# Crystals of three elements, with calculated volume per atom and Young's modulus

Using UPET 0.3.1 and PET-MAD-S 1.6, the volume per atom and Young's modulus were calculated for 20 crystals of three elements. The results are tabulated below.

<table>
<tr><th>crystal</th><th>volume per atom (Å³)</th><th>Young's modulus (GPa)</th></tr>
<tr><td>ScAlN2 (P4/mmm)</td><td>9.96</td><td>434.0</td></tr>
<tr><td>TiV2C3 (P-3m1)</td><td>9.34</td><td>405.0</td></tr>
<tr><td>HfNb2N3 (C2/m)</td><td>11.07</td><td>304.7</td></tr>
<tr><td>InWO3 (cubic perovskite)</td><td>12.53</td><td>256.1</td></tr>
<tr><td>TaNbP2 (Cm)</td><td>15.95</td><td>236.6</td></tr>
<tr><td>Zr5HfN4 (Pm)</td><td>14.67</td><td>233.7</td></tr>
<tr><td>HfTiSi4 (F222)</td><td>15.06</td><td>230.3</td></tr>
<tr><td>NbVC (I-4m2)</td><td>12.82</td><td>217.2</td></tr>
<tr><td>TaNb4C5 (Amm2)</td><td>11.65</td><td>199.4</td></tr>
<tr><td>W2Ge3C5 (I-4m2)</td><td>12.33</td><td>157.7</td></tr>
<tr><td>Ga2AsN (P-4m2)</td><td>16.51</td><td>142.3</td></tr>
<tr><td>TiVGe2 (Pmmm)</td><td>15.09</td><td>129.8</td></tr>
<tr><td>CuAsN2 (P1)</td><td>11.66</td><td>126.1</td></tr>
<tr><td>SrMg2Sb2 (P-3m1)</td><td>30.29</td><td>64.1</td></tr>
<tr><td>Ge5SnTe6 (Pm)</td><td>28.88</td><td>49.3</td></tr>
<tr><td>KBaF3 (cubic perovskite)</td><td>20.19</td><td>42.2</td></tr>
<tr><td>TlAuPd2 (Pm-3m)</td><td>17.56</td><td>41.9</td></tr>
<tr><td>PbSeO3 (P2_1/m)</td><td>15.95</td><td>39.0</td></tr>
<tr><td>Cs2Pd3S4 (Fmmm)</td><td>26.81</td><td>29.4</td></tr>
<tr><td>KCaI3 (P4/mbm)</td><td>43.61</td><td>20.3</td></tr>
</table>

Among the crystals listed, ScAlN2 has the highest Young's modulus, at 434.0 GPa, while KCaI3 has the lowest, at 20.3 GPa. Taken as a whole, the entries with a larger volume per atom show a lower Young's modulus in most cases. One departure concerns TaNbP2 and CuAsN2. The volume per atom is 15.95 Å³ for TaNbP2 and 11.66 Å³ for CuAsN2, while the Young's modulus is 236.6 GPa and 126.1 GPa respectively, so the Young's modulus of TaNbP2 is higher despite the larger volume per atom.